Table of minimum direct gap, ionisation energy and surface energy for films with (11-20) faces

We calculated the minimum direct gap, ionisation energy and surface energy of 12 films with (11-20) faces with PBE, using VASP, and collected the results in the table below.

| crystal | crystal structure | film | minimum direct gap (eV) | ionisation energy (eV) | surface energy (J/m²) |
|---|---|---|---|---|---|
| Al4BiSbAs2(11-20) | R3m | 4.3 Å | 1.7 | 5.21 | 0.402 |
| GaAl3N4(11-20) | R-3m | 7.3 Å | 0.2 | 4.56 | 2.714 |
| CdHgSeS(11-20) | P3m1 | 4.3 Å | 1.8 | 5.81 | 0.140 |
| GeTe(11-20) | R3m | 12.7 Å | 0.7 | 4.76 | 0.228 |
| CdHg2Te2S(11-20) | P3m1 | 9.1 Å | 0.9 | 5.24 | 0.098 |
| Al4SiC2(11-20) | R-3m | 3.6 Å | 1.1 | 4.45 | 1.127 |
| CdTe(11-20) | wurtzite | 11.7 Å | 1.4 | 5.37 | 0.174 |
| Al4C3(11-20) | R-3m | 6.7 Å | 1.7 | 4.74 | 1.776 |
| AlInAs2(11-20) | R3m | 6.3 Å | 0.6 | 5.15 | 0.569 |
| Zn3CdS4(11-20) | P3m1 | 7.8 Å | 2.3 | 6.17 | 0.317 |
| YAl3N4(11-20) | P3m1 | 6.5 Å | 2.2 | 4.57 | 1.131 |
| GaCuAsBr(11-20) | R3m | 8.1 Å | 1.3 | 5.19 | 0.293 |

There is a tendency for a higher ionisation energy to come with a lower surface energy, with some exceptions. For Al4BiSbAs2(11-20) against GeTe(11-20) it works the other way: the higher ionisation energy belongs to Al4BiSbAs2(11-20) (5.21 eV against 4.76 eV), but the surface energy of Al4BiSbAs2(11-20) is higher (0.402 J/m² against 0.228 J/m²). We see this again when comparing Zn3CdS4(11-20) with CdHg2Te2S(11-20). The ionisation energy is 6.17 eV for Zn3CdS4(11-20) and 5.24 eV for CdHg2Te2S(11-20), and the surface energy is 0.317 J/m² and 0.098 J/m² respectively, so Zn3CdS4(11-20) combines the higher ionisation energy with the higher surface energy of the two. GeTe(11-20) and Al4C3(11-20) have nearly the same ionisation energy (4.76 eV and 4.74 eV), but clearly different surface energies: 0.228 J/m² for GeTe(11-20) and 1.776 J/m² for Al4C3(11-20). The surface energy is highest for GaAl3N4(11-20) (2.714 J/m²) and lowest for CdHg2Te2S(11-20) (0.098 J/m²).